Computed density of states near the Fermi level and degree of spin polarisation near the Fermi level for a set of crystals of three elements

This table contains calculated density of states near the Fermi level and degree of spin polarisation near the Fermi level for 9 crystals of three elements. Method: LDA. Code: FLEUR. Structures: relaxed with PBE+D3(BJ) prior to these calculations. The mean atomic mass is not a calculated result. It follows from the chemical formula.

```
crystal  structure  DOS within 0.2 eV of the Fermi level (states/eV per atom)  degree of spin polarisation (%)  mean atomic mass (u)
YMoSe3        P3m1                                                        0.9                                1                  84.4
NbVSe4       P-6m2                                                        0.8                               15                  76.6
MoPF         P-6m2                                                        0.9                               25                  48.6
MoAsF        P-6m2                                                        0.8                               30                  63.3
MoSbF        P-6m2                                                        0.9                               36                  78.9
VPtTe4        P2/m                                                        0.7                               45                 126.1
CoNiO4        R-3m                                                        0.5                               48                  30.3
VSnSe4       P-3m1                                                        0.5                               59                  80.9
FeNiO4        R-3m                                                        0.5                               98                  29.8
```

Extremes of degree of spin polarisation near the Fermi level: maximum 98 % (FeNiO4), minimum 1 % (YMoSe3). A higher degree of spin polarisation near the Fermi level mostly goes with a lower density of states near the Fermi level in these crystals. A deviation: MoSbF has degree of spin polarisation near the Fermi level 36 % and density of states near the Fermi level 0.9 states/eV per atom, while NbVSe4 has degree of spin polarisation near the Fermi level 15 % and density of states near the Fermi level 0.8 states/eV per atom. Although the degree of spin polarisation near the Fermi level of MoSbF is higher, its density of states near the Fermi level is higher.